**Table of effective electron mass, lattice parameter b and lattice parameter c for crystals of space group P2_1/c that contain oxygen**

The effective electron mass, lattice parameter b and lattice parameter c in this table come from PBE calculations in GPAW and cover 9 crystals of space group P2_1/c that contain oxygen.

| crystal | electron mass (mₑ) | b (Å) | c (Å) |
|---|---|---|---|
| Sr2ZrHfO6 | 0.7 | 5.82 | 5.860 |
| Sn2O3 | 1.0 | 5.46 | 7.740 |
| ZrO2 | 1.7 | 5.23 | 5.360 |
| HfO2 | 1.4 | 5.22 | 5.343 |
| Ge2O3 | 0.9 | 4.96 | 7.205 |
| HfSnO4 | 0.4 | 4.85 | 5.826 |
| HfTiO4 | 1.1 | 4.78 | 5.681 |
| HfSiO4 | 1.4 | 4.61 | 5.356 |
| SiGeO4 | 0.3 | 4.38 | 5.181 |

Between effective electron mass and lattice parameter b there is no clear pattern in this table. Of all entries, ZrO2 has the largest effective electron mass, at 1.7 mₑ, and SiGeO4 has the smallest, at 0.3 mₑ.